For this table we took 8 point defects in crystals that contain tellurium and ran MACE-MPA-0 calculations in MACE 0.3.16 to get their change in volume per atom and distance to the site's neighbours.

<table>
<tr><th>crystal</th><th>crystal structure</th><th>defect</th><th>change in volume (%)</th><th>mean distance to neighbours (Å)</th></tr>
<tr><td>Ni3TeO6</td><td>R3</td><td>V-doped, cell of 40 atoms</td><td>−2.071</td><td>1.9222</td></tr>
<tr><td>Zn3Cd2Te3Se2</td><td>R3m</td><td>16.7% P</td><td>−3.498</td><td>2.5306</td></tr>
<tr><td>Hg2TeSe</td><td>P3m1</td><td>Zn-doped, cell of 36 atoms</td><td>−1.292</td><td>2.6411</td></tr>
<tr><td>ZnHg2Te3</td><td>Cm</td><td>Sb-doped, cell of 24 atoms</td><td>−0.252</td><td>2.7586</td></tr>
<tr><td>ReMoTe2S2</td><td>Imm2</td><td>12.5% Bi</td><td>0.814</td><td>2.9383</td></tr>
<tr><td>HgTe</td><td>zinc blende</td><td>12.5% Sb</td><td>4.803</td><td>3.0647</td></tr>
<tr><td>Sb2As2Te5Se</td><td>Cm</td><td>S-doped, cell of 30 atoms</td><td>0.280</td><td>3.0825</td></tr>
<tr><td>PdTe</td><td>NiAs type</td><td>12.5% Bi</td><td>6.761</td><td>3.1271</td></tr>
</table>

Crystals whose distance to the site's neighbours was larger usually had a change in volume per atom that was larger as well, with some exceptions. An exception we marked was Zn3Cd2Te3Se2 with 16.7% P. Its distance to the site's neighbours of 2.5306 Å was larger than the 1.9222 Å of V-doped Ni3TeO6, but its change in volume per atom of −3.498 % came out smaller than the −2.071 % of V-doped Ni3TeO6. PdTe with 12.5% Bi stood out with the largest distance to the site's neighbours of the set, 3.1271 Å, and V-doped Ni3TeO6 with the smallest distance to the site's neighbours, 1.9222 Å.